For 10 crystals of two elements, the density and mean nearest-neighbour distance have been calculated with SevenNet-l3i5, using SevenNet 0.13.0. The results are collected in the table below. The mean atomic mass is given by the composition and is therefore independent of the calculations reported here.

```
crystal    structure  density (g/cm³)  mean atomic mass (u)  mean nearest-neighbour distance (Å)
Si2Ge           C2/m              3.3                  42.9                                 2.39
SrSi2       I4_1/amd              3.5                  47.9                                 2.61
SnO2            I4/m              5.3                  50.2                                 2.08
CoNi3       P6_3/mmc              9.0                  58.8                                 2.48
CrTe       rock salt              6.4                  89.8                                 2.86
Nb3Rh          Pm-3n              9.1                  95.4                                 2.67
CdPd       CsCl type             10.3                 109.4                                 2.84
RuSb2           Pnnm              8.7                 114.9                                 2.65
Hf5Si3      P6_3/mcm             10.9                 122.1                                 2.72
ScIr2    cubic Laves             14.0                 143.1                                 2.77
```

The mean nearest-neighbour distance ranges from 2.08 Å for SnO2 to 2.86 Å for CrTe. Where the mean nearest-neighbour distance is larger, the mean atomic mass is usually higher too. One departure from the trend concerns CrTe and RuSb2. With a mean nearest-neighbour distance of 2.86 Å, CrTe lies above RuSb2 at 2.65 Å, but its mean atomic mass, 89.8 u, is lower than that of RuSb2, 114.9 u.